# Calculated minimum direct gaps of crystals that contain copper

For 10 crystals that contain copper, the minimum direct gaps were calculated with RPBE using GPAW. The results are collected in the following table. The structures used here are those obtained from a relaxation with PBEsol. The mean atomic mass is derived from the formula alone and does not come from the calculations.

```
crystal     structure  minimum direct gap (eV)  mean atomic mass (u)
GaCuSeS            Cc                    0.649                 61.08
Na3Cu5O4           Cm                    0.952                 37.56
Mg4GaCuO6        P2/m                    0.886                 27.21
Ga2CuAgSe4        I-4                    0.235                 78.34
ScZr2CuO6       I-42m                    1.106                 38.69
CuCl         wurtzite                    0.624                 49.50
AlInCu2O4       P-3m1                    1.474                 41.61
Cu2O            Pn-3m                    0.592                 47.70
InCuAsCl          R3m                    0.278                 72.18
CuScO2           R-3m                    2.280                 35.12
```

Of the crystals in the table, CuScO2 has the largest minimum direct gap (2.280 eV) and Ga2CuAgSe4 the smallest (0.235 eV). The minimum direct gap and the mean atomic mass tend to move in opposite directions: where the minimum direct gap is larger, the mean atomic mass is mostly lower.

AlInCu2O4 and Mg4GaCuO6 run against this tendency. AlInCu2O4 has the larger minimum direct gap of the two (1.474 eV against 0.886 eV), yet its mean atomic mass is higher (41.61 u against 27.21 u). The mean minimum direct gap is 1.215 eV among the 6 crystals that contain oxygen and 0.447 eV among those that do not. These results do not indicate whether every crystal listed can be prepared, and some are purely hypothetical.